### Worked example: volumes per atom of crystals of three elements

The values in the table are not measured but calculated: volumes per atom for 12 crystals of three elements, obtained with r2SCAN in GPAW. The mean atomic mass is not a result of the calculations. It follows directly from the chemical formula.

<table>
<tr><th>crystal</th><th>volume per atom (Å³)</th><th>mean atomic mass (u)</th></tr>
<tr><td>Nb2VN3 (P-62m)</td><td>10.116</td><td>46</td></tr>
<tr><td>Zr3HfC4 (Pm-3m)</td><td>12.914</td><td>63</td></tr>
<tr><td>Ta2Cu5Rh (Amm2)</td><td>13.585</td><td>98</td></tr>
<tr><td>RuMo3Ge4 (R3)</td><td>15.066</td><td>85</td></tr>
<tr><td>Cu2AuSb (F-43m)</td><td>16.795</td><td>111</td></tr>
<tr><td>WSO2 (P4/mmm)</td><td>16.922</td><td>62</td></tr>
<tr><td>ScGa2Au (Heusler)</td><td>17.426</td><td>95</td></tr>
<tr><td>CsAgF3 (I4/mcm)</td><td>17.616</td><td>60</td></tr>
<tr><td>LiAlS2 (P3m1)</td><td>19.825</td><td>25</td></tr>
<tr><td>AgAu2Sb (Amm2)</td><td>19.889</td><td>156</td></tr>
<tr><td>Zn2SeS (Pmn2_1)</td><td>20.948</td><td>60</td></tr>
<tr><td>Sr2IBr3 (P-6m2)</td><td>49.154</td><td>90</td></tr>
</table>

In this table, the mean atomic mass and the volume per atom show no clear relation. The largest volume per atom in the table is that of Sr2IBr3, at 49.154 Å³. At the other end stands Nb2VN3, with 10.116 Å³.